# Computed surface energy and density of states near the Fermi level for a set of films with (110) faces that contain nitrogen

The following table summarises calculated surface energy and density of states near the Fermi level for 17 films with (110) faces that contain nitrogen, obtained with PBEsol in GPAW 26.7.0.

| crystal | crystal structure | film | surface energy (J/m²) | DOS within 0.2 eV of the Fermi level (states/eV per atom) |
|---|---|---|---|---|
| TiN(110) | rock salt | 4.5 Å | 3.1 | 0.551 |
| WMoN(110) | I4_1md | 4.5 Å | 3.1 | 0.973 |
| V2N(110) | I4_1/amd | 5.6 Å | 3.1 | 1.059 |
| TiMoN(110) | I4_1md | 4.4 Å | 3.0 | 1.027 |
| ZrN(110) | rock salt | 8.0 Å | 3.0 | 0.517 |
| Hf3AlN(110) | Cmcm | 12.6 Å | 2.5 | 0.745 |
| CrN(110) | rock salt | 4.3 Å | 2.3 | 0.799 |
| ZrNbCN(110) | P4/mmm | 9.0 Å | 1.7 | 0.406 |
| ZrHfNbN3(110) | I4mm | 6.7 Å | 1.7 | 0.455 |
| ZrHfN2(110) | P4/mmm | 11.3 Å | 1.7 | 0.315 |
| Ti2CN(110) | P4/mmm | 6.4 Å | 1.6 | 0.308 |
| HfTiCN(110) | P4/mmm | 6.7 Å | 1.6 | 0.274 |
| Ti2NbN3(110) | I4/mmm | 4.3 Å | 1.5 | 0.644 |
| ZrTi2N3(110) | I4/mmm | 6.5 Å | 1.4 | 0.390 |
| HfTiCrN3(110) | I4mm | 4.3 Å | 1.4 | 0.382 |
| TiCrN2(110) | P4/mmm | 4.2 Å | 1.3 | 0.511 |
| LuTiN2(110) | P4/mmm | 8.9 Å | 1.1 | 0.226 |

Of the crystals listed, V2N(110) has the highest density of states near the Fermi level (1.059 states/eV per atom), while the lowest density of states near the Fermi level belongs to LuTiN2(110) (0.226 states/eV per atom). The density of states near the Fermi level and the surface energy broadly rise together. Where the density of states near the Fermi level is higher, the surface energy is usually higher too. The trend does not hold for every pair. For TiCrN2(110) the density of states near the Fermi level is 0.511 states/eV per atom, higher than the 0.315 states/eV per atom of ZrHfN2(110), but the surface energy of TiCrN2(110) is 1.3 J/m², which is lower than the 1.7 J/m² found for ZrHfN2(110). The density of states near the Fermi level is nearly identical for ZrN(110) and TiCrN2(110), at 0.517 states/eV per atom and 0.511 states/eV per atom, but their surface energy differs markedly, being 3.0 J/m² and 1.3 J/m² respectively. Averaged over the 3 crystals that contain carbon, the density of states near the Fermi level is 0.329 states/eV per atom, compared with 0.614 states/eV per atom for the others.